### Selected films with (110) faces: calculated band gap, electron affinity and ionisation energy

Values of band gap, electron affinity and ionisation energy are given for 9 films with (110) faces. They were obtained from r2SCAN calculations run in VASP.

| crystal | crystal structure | film | band gap (eV) | electron affinity (eV) | ionisation energy (eV) |
|---|---|---|---|---|---|
| LaVO4(110) | I4_1/amd | 7.9 Å | 3.265 | 4.122 | 7.4 |
| Sr2SeS(110) | P4/mmm | 6.2 Å | 3.091 | 1.692 | 4.8 |
| MgTe(110) | rock salt | 4.2 Å | 1.993 | 3.188 | 5.2 |
| CuPN2(110) | I-42d | 6.2 Å | 1.713 | 3.954 | 5.7 |
| GaCuTe2(110) | I-42d | 4.2 Å | 1.475 | 3.662 | 5.1 |
| GaAs(110) | zinc blende | 10.2 Å | 1.062 | 4.104 | 5.2 |
| Mg3BN3(110) | P4/mmm | 10.9 Å | 0.831 | 2.940 | 3.8 |
| Na3Sb(110) | Fm-3m | 10.7 Å | 0.675 | 2.682 | 3.4 |
| ZnO(110) | rock salt | 12.1 Å | 0.520 | 4.762 | 5.3 |

The table shows a broad positive relation between electron affinity and ionisation energy: a larger electron affinity usually accompanies a higher ionisation energy. An exception is GaCuTe2(110): its electron affinity is larger than that of MgTe(110) (3.662 eV against 3.188 eV), yet its ionisation energy is lower (5.1 eV against 5.2 eV). The electron affinity ranges from 1.692 eV for Sr2SeS(110) to 4.762 eV for ZnO(110).